**Point defects in crystals that contain rhodium: outward shift of the neighbours and density of states near the Fermi level**

Calculations with PBE in the unnamed plane-wave code were carried out for 9 point defects in crystals that contain rhodium, and the resulting outward shift of the neighbours and density of states near the Fermi level are tabulated below.

| crystal | crystal structure | defect | mean outward shift of neighbours (Å) | DOS within 0.4 eV of the Fermi level (states/eV per atom) |
|---|---|---|---|---|
| RhRu3 | P-6m2 | Ru-on-Rh antisite, cell of 36 atoms | −0.013 | 0.920 |
| CoRh | WC type | Co vacancy, cell of 35 atoms | 0.002 | 1.246 |
| Pd2Rh | CdI2 type | Rh-on-Pd antisite, cell of 27 atoms | −0.017 | 1.768 |
| PtRh | P4/mmm | Pt vacancy, cell of 31 atoms | −0.061 | 1.618 |
| LiRh2Si2 | P4/mbm | Rh vacancy, cell of 29 atoms | −0.021 | 0.286 |
| RhIr3O8 | P2/m | Ir vacancy (site 1 of 2), cell of 23 atoms | 0.127 | 0.569 |
| Li2Ga4PtRh | R-3m | Li vacancy, cell of 31 atoms | −0.117 | 0.355 |
| LaRh3B2 | P6/mmm | Rh-on-B antisite, cell of 36 atoms | 0.313 | 0.437 |
| LaLuRh6B4 | P6/mmm | Rh vacancy, cell of 35 atoms | 0.009 | 0.396 |

The density of states near the Fermi level and the outward shift of the neighbours do not appear to be related in any clear way here. The Rh-on-B antisite in LaRh3B2 has the largest outward shift of the neighbours of the table, 0.313 Å, and the Li vacancy in Li2Ga4PtRh the smallest, −0.117 Å.